This memo covers 11 crystals of four elements. Their formation energy and net spin moment per atom outside the frozen 4f shells come from PBE calculations run in VASP and are given in the table that follows.

| crystal | structure | formation energy (eV/atom) | net moment per atom, without frozen 4f (μB) |
|---|---|---|---|
| Sm3V2Se6S2 | R-3c | -1.57 | 0.231 |
| Nd2Mn3Cu9As7 | Pm | -0.32 | 0.218 |
| SmMn6Ge2Sn4 | P6/mmm | -0.20 | 0.978 |
| SmCr2AlCu2 | P6/mmm | 0.00 | 0.000 |
| PrIn3NiSn | Cmcm | -0.37 | 0.000 |
| Er2V12GaGe11 | P-6m2 | -0.42 | 0.000 |
| NdMn2BP | Cmcm | -0.51 | 0.530 |
| Dy6MnSi2S14 | P3 | -1.89 | 0.217 |
| PrErFeSi2 | C2/m | -0.61 | 0.000 |
| Sm2Co7AsP3 | Pmn2_1 | -0.76 | 0.070 |
| TmMn6Ge2Sn4 | P6/mmm | -0.21 | 0.974 |

The highest formation energy in the table belongs to SmCr2AlCu2, and the lowest formation energy belongs to Dy6MnSi2S14. In this table, net spin moment per atom outside the frozen 4f shells and formation energy show no clear relation to each other. Compare Nd2Mn3Cu9As7 (net spin moment per atom outside the frozen 4f shells 0.218 μB) with Dy6MnSi2S14 (net spin moment per atom outside the frozen 4f shells 0.217 μB). The net spin moment per atom outside the frozen 4f shells is nearly the same, yet the formation energy is -0.32 eV/atom in one case and -1.89 eV/atom in the other.